For 8 point defects in crystals that contain antimony, the defect formation energy and maximum shift of a host atom were calculated with PBEsol in VASP 6.6.1. The values are collected in the following table.

```
crystal,crystal structure,defect,defect formation energy (eV),max. shift of a host atom (Å)
HfTiCuSb3,Pmm2,"Hf-on-Ti antisite, cell of 24 atoms",-0.07,0.067
In5Sb2As3,R3m,"As-on-Sb antisite (site 1 of 2), cell of 30 atoms",-0.32,0.139
B3SbAs2,P3m1,"Sb-on-As antisite (site 1 of 2), cell of 24 atoms",0.88,0.151
NiSbS,P2_13,"Sb-on-S antisite, cell of 24 atoms",1.19,0.158
Na2Mn2SbAs,P4mm,"Mn vacancy, cell of 23 atoms",0.91,0.166
AgSbTe2,R-3m,"Te-on-Ag antisite, cell of 28 atoms",0.59,0.193
Na6BiSb,P-6m2,"Na vacancy (next to 1 Bi, 7 Na and 3 Sb), cell of 23 atoms",1.26,0.312
CdSnSb2,R3m,"Sb vacancy (next to 1 Cd and 3 Sn), cell of 27 atoms",1.31,0.485
```

Among these crystals, the Sb vacancy in CdSnSb2 has the highest defect formation energy, at 1.31 eV, and the As-on-Sb antisite in In5Sb2As3 the lowest, at −0.32 eV. A crystal with a larger maximum shift of a host atom usually also has a higher defect formation energy, with some exceptions. The comparison of the Te-on-Ag antisite in AgSbTe2 with the Sb-on-S antisite in NiSbS departs from the trend: the maximum shift of a host atom is 0.193 Å for the Te-on-Ag antisite in AgSbTe2 and 0.158 Å for the Sb-on-S antisite in NiSbS, but the defect formation energy is 0.59 eV and 1.19 eV, so the Te-on-Ag antisite in AgSbTe2 has the lower value.